For 13 crystals of space group Pm that contain oxygen, mean nearest-neighbour distances as calculated with PET-MAD-S 1.6 using UPET. Mean atomic mass follows from the formula, not from the calculations.

```
crystal	mean atomic mass (u)	mean nearest-neighbour distance (Å)
Y2Tl2S3O	87.34	2.624
ZrTi2Pb3O9	63.50	2.015
TaNbBi2O10	60.84	1.947
WSnO5	54.65	1.887
HfMoO5	50.63	1.879
ZrHfNb2O8	48.63	2.058
TaNbSb2O10	48.38	1.926
TaNbVSbO10	43.32	1.828
TaNb2AsO10	42.98	1.824
TaNbAs2O10	41.69	1.817
NbVSb2O10	39.10	1.845
TaNbV2O10	38.27	1.767
TaNbP2O10	35.41	1.652
```

Where mean atomic mass is higher, mean nearest-neighbour distance is mostly larger as well. TaNbBi2O10 and ZrHfNb2O8 go against this. TaNbBi2O10 has the higher mean atomic mass (60.84 u against 48.63 u) but a smaller mean nearest-neighbour distance (1.947 Å against 2.058 Å).

TaNbP2O10 1.652 Å, TaNbAs2O10 1.817 Å, TaNbSb2O10 1.926 Å, TaNbBi2O10 1.947 Å: only one element changes, down a group, and mean nearest-neighbour distance increases each time. Mean nearest-neighbour distance ranges from 1.652 Å for TaNbP2O10 to 2.624 Å for Y2Tl2S3O.